## Calculated maximum atomic spin moment and gap between filled and empty levels for point defects in crystals that contain sodium

The following table gathers the maximum atomic spin moment and gap between filled and empty levels of 11 point defects in crystals that contain sodium. All values come from calculations with HSE06, carried out in the unnamed code. All crystal structures had first been relaxed with PBE, and the calculations were then carried out on those structures.

```
crystal     crystal structure                                                                defect  max. spin moment of an atom (μB)  gap between filled and empty levels (eV)
NaLiBrCl                  R3m  Se-doped, −1.5% biaxial strain in the (0001) plane, cell of 28 atoms                              0.53                                     0.000
Na2TaNbO6                  R3                            Na vacancy (site 2 of 2), cell of 39 atoms                              0.07                                     0.000
Na2FeO4                  Cmcm                                                              8.33% Mg                              1.49                                     0.053
Ba3NaRu2O9           P6_3/mmc                                            La-doped, cell of 30 atoms                              1.38                                     0.129
NaSrIn3P4               P-43m                                            Pt-doped, cell of 36 atoms                              0.21                                     0.651
NaCo5O3F5                  Cm                    Co vacancy (next to 4 F and 2 O), cell of 27 atoms                              2.99                                     0.716
NaFeF3                   Cmcm                                      H interstitial, cell of 31 atoms                              3.51                                     0.830
KNaH2S2                    Pm                             H vacancy (site 2 of 2), cell of 35 atoms                              0.69                                     1.510
NaMnO2                   P2/c                                            Zn-doped, cell of 32 atoms                              3.31                                     1.610
Na2LiRh3O6               C2/m                                             F-doped, cell of 36 atoms                              0.55                                     1.745
RbNaH2O2                   Pm      N-doped, +1% biaxial strain in the (001) plane, cell of 36 atoms                              0.23                                     2.912
```

The maximum atomic spin moment ranges from 0.07 μB for the Na vacancy in Na2TaNbO6 up to 3.51 μB for the H interstitial in NaFeF3. For these crystals, knowing the gap between filled and empty levels tells us little about the maximum atomic spin moment, since the two are not clearly related here.